For 6 crystals of 5 elements, bulk modulus, density, transverse speed of sound and shear modulus were calculated with r2SCAN using GPAW. The results are given below.

| crystal | bulk modulus (GPa) | density (g/cm³) | transverse speed of sound (km/s) | shear modulus (GPa) |
|---|---|---|---|---|
| ZnBeGeSnP4 (I-4) | 82 | 4.051 | 3.663 | 54.35 |
| ZnBeGaCuS4 (I-4) | 88 | 3.924 | 3.340 | 43.78 |
| Zn3Al3As2PS3 (Cm) | 78 | 3.685 | 3.365 | 41.72 |
| Cd2GeSnAsP3 (P1) | 67 | 4.931 | 2.600 | 33.35 |
| ZnCdHg2SeS3 (Pmm2) | 60 | 6.281 | 1.691 | 17.97 |
| GaAgHg2Se2S2 (Fmm2) | 58 | 6.505 | 1.536 | 15.35 |

The largest value of density is found for GaAgHg2Se2S2, the smallest for Zn3Al3As2PS3. The two values are 6.505 g/cm³ and 3.685 g/cm³. Density and transverse speed of sound tend to move in opposite directions in this table. ZnBeGeSnP4 and ZnBeGaCuS4 deviate from this tendency. ZnBeGeSnP4 has the higher density of the two (4.051 g/cm³ against 3.924 g/cm³), yet its transverse speed of sound is higher than that of ZnBeGaCuS4 (3.663 km/s against 3.340 km/s). The 3 crystals that contain phosphorus have a mean density of 4.222 g/cm³. The others have a mean of 5.570 g/cm³.